# Computed bulk modulus, density, mean nearest-neighbour distance and elastic constant C33 of crystals of space group R-3 that contain oxygen

Collected below are the bulk modulus, density, mean nearest-neighbour distance and elastic constant C33 of 11 crystals of space group R-3 that contain oxygen, obtained from rigid-ion Morse calculations carried out with LAMMPS.

```
crystal      bulk modulus (GPa)  density (g/cm³)  mean nearest-neighbour distance (Å)  C33 (GPa)
CaSnO3                   137.36             5.14                                2.084      185.5
Sc2O3                    164.52             3.70                                2.076      218.5
ZrNiO3                   161.67             5.59                                2.070      229.2
MgTiO3                   164.68             3.78                                1.929      267.6
Sc4Zr3O12                229.49             4.65                                2.077      284.3
Sc4Zr2TiO12              221.25             4.50                                2.056      286.8
ZnGeO3                   191.98             6.35                                1.873      317.2
MgSiO3                   189.50             3.60                                1.758      353.9
Al2O3                    237.25             3.93                                1.769      362.2
ZnSiO3                   199.25             5.18                                1.752      376.8
GeSn3O8                  243.77             7.31                                1.966      444.1
```

Crystals with a higher bulk modulus tend to have a higher elastic constant C33 as well. Counter to this trend, the bulk modulus of Sc4Zr3O12 (229.49 GPa) is higher than that of MgSiO3 (189.50 GPa), and yet the elastic constant C33 of Sc4Zr3O12 (284.3 GPa) is lower than that of MgSiO3 (353.9 GPa).